## Calculated distance to the site's neighbours, substitution energy, density of states near the Fermi level and change in volume per atom across zinc-doped crystals

Using PBEsol in Quantum ESPRESSO, we calculated the distance to the site's neighbours, substitution energy, density of states near the Fermi level and change in volume per atom of 10 zinc-doped crystals, and the results are listed below.

| crystal | crystal structure | defect | mean distance to neighbours (Å) | substitution energy (eV) | DOS within 0.4 eV of the Fermi level (states/eV per atom) | change in volume (%) |
|---|---|---|---|---|---|---|
| Al2Cu | antifluorite | Zn-doped, cell of 24 atoms | 2.548 | 0.66 | 0.27 | 1.110 |
| InAg3 | Cu3Au type | Zn-doped, cell of 32 atoms | 2.868 | 0.11 | 0.30 | -1.084 |
| Li2AlAg | F-43m | Zn-doped, cell of 32 atoms | 2.681 | 0.23 | 0.33 | -0.147 |
| Al3Ru2 | I4/mmm | Zn-doped, cell of 25 atoms | 2.763 | 1.19 | 0.36 | -0.185 |
| HgPtSn | half-Heusler | Zn-doped, cell of 24 atoms | 2.778 | 0.59 | 0.39 | 0.337 |
| PdSb | NiAs type | Zn-doped, cell of 32 atoms | 2.765 | 0.83 | 0.45 | 0.412 |
| Ti2InN | P6_3/mmc | Zn-doped, cell of 32 atoms | 2.977 | 0.09 | 0.49 | -1.041 |
| Ti4Cu2O | F-43m | Zn-doped, cell of 28 atoms | 2.487 | -0.28 | 1.01 | 0.447 |
| Pt | fcc | Zn-doped, cell of 27 atoms | 2.736 | -1.44 | 1.33 | -0.466 |
| Rh | fcc | Zn-doped, cell of 27 atoms | 2.675 | -0.28 | 1.39 | -0.031 |

The largest change in volume per atom in the table belongs to Zn-doped Al2Cu (1.110 %). The smallest change in volume per atom belongs to Zn-doped InAg3 (-1.084 %). Crystals with a larger distance to the site's neighbours tend to have a smaller change in volume per atom, though there are exceptions. Exceptions exist. For Zn-doped HgPtSn, the distance to the site's neighbours is 2.778 Å and the change in volume per atom 0.337 %, for Zn-doped Pt they are 2.736 Å and -0.466 %, so the distance to the site's neighbours of Zn-doped HgPtSn is larger while its change in volume per atom is larger. A further exception is Zn-doped PdSb compared with Zn-doped Li2AlAg. Its distance to the site's neighbours is larger, 2.765 Å against 2.681 Å, but its change in volume per atom of 0.412 % is larger than the -0.147 % of Zn-doped Li2AlAg. For the defects, charge is zero, and energies are for exchanging atoms with the pure elements.